What follows are the calculated mean nearest-neighbour distance, work function and density of states near the Fermi level of 9 films with (001) faces that contain silicon. The method was r2SCAN, and the program was the unnamed code.

| crystal | crystal structure | film | mean nearest-neighbour distance (Å) | work function (eV) | DOS within 0.2 eV of the Fermi level (states/eV per atom) |
|---|---|---|---|---|---|
| Ni4PdSi5(001) | – | 14 Å, Pd at the surface | 2.2763 | 4.67 | 0.307 |
| CoNi2IrSi2Ge2(001) | – | 9 Å, Ir at the surface | 2.3208 | 4.67 | 0.294 |
| CoIrSiGe(001) | P2_1 | 9.4 Å | 2.3383 | 4.73 | 0.677 |
| NiPdSiGe(001) | P2_1 | 11.1 Å | 2.3693 | 4.55 | 0.444 |
| TiSi2(001) | Fddd | 17.0 Å | 2.5121 | 3.62 | 0.467 |
| ZrSi2(001) | Cmcm | 9.2 Å | 2.5271 | 4.37 | 0.361 |
| AlPd16Si(001) | – | 8 Å, Si at the surface | 2.5380 | 4.94 | 1.137 |
| TiSiGe(001) | C2/c | 6.5 Å | 2.5467 | 3.94 | 0.892 |
| Ti2MoSi6(001) | C222 | 6.5 Å | 2.5538 | 3.63 | 0.792 |

- The density of states near the Fermi level spans a range from 0.294 states/eV per atom for CoNi2IrSi2Ge2(001) to 1.137 states/eV per atom for AlPd16Si(001).
- As a rule, the density of states near the Fermi level is higher where the mean nearest-neighbour distance is larger.
- The tendency does not hold for ZrSi2(001) and CoIrSiGe(001). Of the two, ZrSi2(001) has the larger mean nearest-neighbour distance, at 2.5271 Å compared with 2.3383 Å. But its density of states near the Fermi level of 0.361 states/eV per atom is lower than the 0.677 states/eV per atom of CoIrSiGe(001).
- Ti2MoSi6(001) and AlPd16Si(001) likewise do not fit. The mean nearest-neighbour distance of Ti2MoSi6(001) (2.5538 Å) is larger than that of AlPd16Si(001) (2.5380 Å). The density of states near the Fermi level of Ti2MoSi6(001) (0.792 states/eV per atom) is nevertheless lower than that of AlPd16Si(001) (1.137 states/eV per atom).